Change in volume per atom and distance to the site's neighbours for sulfur-doped crystals, as calculated

For 7 sulfur-doped crystals, the table gives the change in volume per atom and distance to the site's neighbours. These are calculated values, obtained with r2SCAN+SOC in the unnamed code.

```
crystal     crystal structure                     defect  change in volume (%)  mean distance to neighbours (Å)
Ba3SiO5                I4/mcm  S-doped, cell of 36 atoms                 4.177                            2.103
Zn2Si2As3P                 C2  S-doped, cell of 32 atoms                 0.351                            2.406
InAs                rock salt  S-doped, cell of 32 atoms                -0.379                            2.829
In2Ni3Se2                R-3m  S-doped, cell of 28 atoms                -0.760                            2.143
Al4PN3                   P3m1  S-doped, cell of 32 atoms                -0.134                            2.294
TaN                   WC type  S-doped, cell of 36 atoms                 2.377                            2.338
Ti5Ge3N              P6_3/mcm  S-doped, cell of 36 atoms                 2.598                            2.383
```

Of all the crystals in the table, S-doped Ba3SiO5 has the largest change in volume per atom, 4.177 %, and S-doped In2Ni3Se2 the smallest, -0.760 %. For these crystals, the distance to the site's neighbours does not rise or fall in any regular way with the change in volume per atom.